The data set covers 9 crystals that contain aluminium. Their density and mean nearest-neighbour distance are computed values, from PET-MAD-S 1.6 calculations run in UPET 0.3.1. Please note that the mean atomic mass is fixed by the formula alone and is not one of the calculated quantities.

```
crystal     structure  mean atomic mass (u)  density (g/cm³)  mean nearest-neighbour distance (Å)
Al2Ga2SiO8       C2/m                 26.88             4.52                                1.810
AlInAsN          P3m1                 57.68             5.09                                2.098
Al6AsP5            Cm                 32.64             2.59                                2.376
Al2NiPt        Pmn2_1                 76.93             9.29                                2.497
Ti3AlGe2     P6_3/mmc                 52.64             4.95                                2.576
Nb6AlSb          Pm-3                 88.27             8.09                                2.660
TaAl2Ni         I-4m2                 73.40             8.44                                2.661
AlInBi2          R-3m                139.94             8.18                                3.008
AlPb           P4/mmm                117.09             8.01                                3.183
```

The largest mean nearest-neighbour distance in the table belongs to AlPb (3.183 Å), and the smallest to Al2Ga2SiO8 (1.810 Å). Sorting the table by mean atomic mass shows that the mean nearest-neighbour distance is mostly larger where the mean atomic mass is higher, though not in every case. AlInAsN and Al6AsP5 go against this tendency. The mean atomic mass of AlInAsN is higher (57.68 u compared with 32.64 u), but its mean nearest-neighbour distance, at 2.098 Å, is smaller than the 2.376 Å of Al6AsP5.